We use UPET with PET-OMat-S to calculate the density and mean nearest-neighbour distance of 8 crystals of space group I4/mmm. The table shows the results. We obtain the mean atomic mass from the formula, not from the calculations.

| crystal | density (g/cm³) | mean nearest-neighbour distance (Å) | mean atomic mass (u) |
|---|---|---|---|
| AlCd2 | 6.58 | 3.02 | 83.9 |
| Cd | 8.05 | 2.99 | 112.4 |
| LiAu2Sb2 | 8.44 | 2.95 | 128.9 |
| Zr2Pb3S7 | 5.57 | 2.63 | 85.7 |
| GdCo2Ge2 | 8.63 | 2.49 | 84.1 |
| RbAgO | 4.54 | 2.34 | 69.8 |
| FeCo8Se4S4 | 6.28 | 2.23 | 57.1 |
| Ba2ZnN2 | 5.27 | 2.16 | 73.6 |

The mean nearest-neighbour distance and the mean atomic mass mostly rise together: a larger mean nearest-neighbour distance usually comes with a higher mean atomic mass. The trend breaks for AlCd2 and LiAu2Sb2. Although the mean nearest-neighbour distance of AlCd2 is larger (3.02 Å, compared with 2.95 Å for LiAu2Sb2), the mean atomic mass of AlCd2 is lower (83.9 u, compared with 128.9 u).